For 8 films with (0001) faces I calculated the ionisation energy, electron affinity, mean nearest-neighbour distance and band gap with PBE+D3(BJ), running the calculations in CP2K. The results are in the table that follows.

```
crystal       crystal structure    film  ionisation energy (eV)  electron affinity (eV)  mean nearest-neighbour distance (Å)  band gap (eV)
SnO2(0001)               P3_121  10.4 Å                    7.21                   5.676                                1.965            1.5
GeO2(0001)               P3_121   7.7 Å                    8.16                   5.485                                1.768            2.7
Ge3N4(0001)              P6_3/m   4.7 Å                    6.19                   5.878                                1.806            0.3
Te(0001)                 P3_121  11.9 Å                    5.30                   5.034                                3.090            0.3
In2O3(0001)                R-3c   7.3 Å                    6.75                   5.260                                2.095            1.5
SiO2(0001)               P3_221   5.5 Å                    8.51                   4.823                                1.579            3.7
AlGaO3(0001)                R-3   8.8 Å                    6.61                   3.081                                1.870            3.5
Si3N4(0001)              P6_3/m   7.3 Å                    5.97                   4.047                                1.681            1.9
```

The mean band gap is 2.6 eV for the 5 crystals that contain oxygen and 0.8 eV for all other crystals here. As a tendency, the band gap falls as the mean nearest-neighbour distance rises in this table. Compare SnO2(0001) with Ge3N4(0001). Although SnO2(0001) has the larger mean nearest-neighbour distance, 1.965 Å against 1.806 Å, its band gap of 1.5 eV is larger than that of Ge3N4(0001), 0.3 eV.